This table contains the band gap and ionisation energy of 8 films that contain fluorine. All values were obtained from calculations with LDA in VASP 6.6.1. The crystal structures used in these calculations had previously been relaxed with PBE.

| crystal | crystal structure | film | band gap (eV) | ionisation energy (eV) |
|---|---|---|---|---|
| K2SiF6(110) | – | 12 Å, F at the surface | 6.6 | 8.62 |
| SrF2(311) | fluorite | 5.3 Å | 4.9 | 6.50 |
| Pb2PF(11-20) | R-3m | 8.3 Å | 0.3 | 4.29 |
| AgHF2(10-10) | R-3m | 8.9 Å | 0.8 | 6.72 |
| K2SiBrF5(110) | – | 12 Å, Br at the surface | 1.4 | 4.30 |
| BaF2(111) | fluorite | 14.5 Å | 6.0 | 7.57 |
| KCaCO3F(11-20) | P-6m2 | 12.9 Å | 3.9 | 6.04 |
| BaClF(100) | P4/nmm | 11.1 Å | 4.9 | 6.36 |

- As a general tendency, rather than a rule, the crystals with a higher ionisation energy are also those with a larger band gap.
- AgHF2(10-10) departs from this tendency: its ionisation energy is higher than that of KCaCO3F(11-20) (6.72 eV against 6.04 eV), yet its band gap is smaller (0.8 eV against 3.9 eV).
- The largest band gap in the table belongs to K2SiF6(110), at 6.6 eV, while the smallest is that of Pb2PF(11-20), at 0.3 eV.